I ran LDA calculations in the unnamed code for 6 crystals that contain oxygen, and the table below gives the birefringence, band gap and electronic permittivity that came out of them. I should add that the structures used here had already been relaxed with PBEsol.

| crystal | birefringence, extraordinary less ordinary index | band gap (eV) | electronic relative permittivity |
|---|---|---|---|
| Sr3V2O8 (R-3m) | 0.01 | 3.6 | 3.923 |
| Li2TaNbO6 (R3) | 0.01 | 3.5 | 5.361 |
| SiO2 (P4_12_12) | 0.00 | 5.4 | 2.271 |
| MgZnO2 (R-3m) | -0.04 | 2.3 | 4.163 |
| CaZnC2O6 (R-3) | -0.23 | 4.0 | 3.146 |
| ZnCdC2O6 (R-3) | -0.26 | 3.2 | 3.510 |

The electronic permittivity tends to move opposite to the band gap, in the sense that crystals whose band gap is larger mostly have a lower electronic permittivity. Not every pair fits, though. Sr3V2O8 has a band gap of 3.6 eV and ZnCdC2O6 one of 3.2 eV, so Sr3V2O8 is the one with the larger band gap, and still its electronic permittivity of 3.923 is higher than the 3.510 of ZnCdC2O6. The largest band gap belongs to SiO2 and the smallest band gap belongs to MgZnO2, with values of 5.4 eV and 2.3 eV. It is worth remembering that some of these crystals exist only on paper, and calculations of this kind don't show whether all of them can be made.